# Computed maximum atomic spin moment and degree of spin polarisation near the Fermi level of crystals that contain oxygen

For 17 crystals that contain oxygen, maximum atomic spin moment and degree of spin polarisation near the Fermi level were calculated with LDA in Quantum ESPRESSO and are given in the table. Relaxation of the structures had been done with r2SCAN, ahead of the calculations listed here.

```
crystal           structure  max. spin moment of an atom (μB)  degree of spin polarisation (%)
BaCrO3     cubic perovskite                             1.539                            79.98
VPb2O4               I4/mmm                             0.632                            84.53
RuBiO3     cubic perovskite                             0.440                            27.28
Ca2VO4               I4/mmm                             0.526                            71.75
CoWPb2O6              Fm-3m                             2.543                            99.95
Sr2NiReO6              I4/m                             1.345                             0.24
TiTaO4                I-4m2                             0.475                            81.36
Ba2TaRuO6            P4/mmm                             0.219                             5.16
Fe2O3                  R-3c                             2.855                            26.74
Fe3SO6                   R3                             3.199                            75.57
MoO2                 rutile                             0.753                            30.96
V3MoO6                   R3                             1.011                            65.96
BiFeO3     cubic perovskite                             2.476                            56.57
Sr2NbRuO6            P4/mmm                             0.558                            13.50
NiAuO2                 R-3m                             0.472                            41.77
AlFeO3                  R3c                             3.666                            13.89
BaSc2FeO6               R-3                             1.593                           100.00
```

The degree of spin polarisation near the Fermi level and the maximum atomic spin moment did not follow each other in any clear way here.